Calculations with LDA in SIESTA gave the work function and density of states near the Fermi level of 6 films with (110) faces that contain palladium, which are listed in the table. Relaxed structures were taken from prior PBE calculations.

```
crystal        crystal structure    film  work function (eV)  DOS within 0.2 eV of the Fermi level (states/eV per atom)
ScZnAlPd(110)              F-43m  11.3 Å               3.878                                                        0.5
Ti2Pd(110)                I4/mmm  11.0 Å               3.913                                                        1.3
Zn2AuPd(110)             Heusler   6.6 Å               4.726                                                        0.4
Fe2CoPd(110)              P4/mmm   3.9 Å               4.810                                                        0.9
CoPdSiGe(110)               P4mm   7.0 Å               4.886                                                        0.7
AuPd(110)              CsCl type  13.7 Å               5.554                                                        0.7
```

Of all entries, Ti2Pd(110) had the highest density of states near the Fermi level, at 1.3 states/eV per atom, and Zn2AuPd(110) the lowest, at 0.4 states/eV per atom. The table showed no evident trend linking the work function to the density of states near the Fermi level. ScZnAlPd(110) and Ti2Pd(110) showed that a similar work function (3.878 eV against 3.913 eV) need not mean a similar density of states near the Fermi level: they had 0.5 states/eV per atom and 1.3 states/eV per atom.